## Defect formation energy and density of states near the Fermi level for point defects in crystals that contain nitrogen

The defect formation energy and density of states near the Fermi level of 10 point defects in crystals that contain nitrogen in this table come from PBEsol calculations in SIESTA.

| crystal | crystal structure | defect | defect formation energy (eV) | DOS within 0.4 eV of the Fermi level (states/eV per atom) |
|---|---|---|---|---|
| Zr2HfN3 | Cmcm | Zr-on-Hf antisite, cell of 24 atoms | -0.061 | 0.31 |
| ZrTiN2 | R-3m | Zr-on-Ti antisite, cell of 28 atoms | 0.208 | 0.37 |
| MoN | WC type | N vacancy, cell of 35 atoms | 0.876 | 0.47 |
| TiNb2MoN4 | Pmm2 | Mo vacancy, cell of 31 atoms | 0.992 | 0.29 |
| HfTi2CN2 | Cm | C vacancy, −1.5% biaxial strain in the (11-20) plane, cell of 23 atoms | 1.355 | 0.34 |
| In2PN | P3m1 | N interstitial, cell of 37 atoms | 1.992 | 0.22 |
| Al2Ga2AsN3 | Pm | Al vacancy (3-fold site), cell of 31 atoms | 2.791 | 0.15 |
| TaNbN | P3m1 | Nb vacancy, cell of 26 atoms | 3.075 | 0.40 |
| Zr3Hf2TiN6 | P3m1 | Ti vacancy, cell of 47 atoms | 3.683 | 0.29 |
| HfTi2N3 | P-3m1 | Ti vacancy (site 3 of 3), cell of 47 atoms | 4.181 | 0.36 |

The density of states near the Fermi level is highest for the N vacancy in MoN, at 0.47 states/eV per atom, and lowest for the Al vacancy in Al2Ga2AsN3, at 0.15 states/eV per atom. Sorting by the density of states near the Fermi level leaves the defect formation energy without a clear pattern. Energies are given for neutral defects, taking the pure elements as the source and sink of atoms.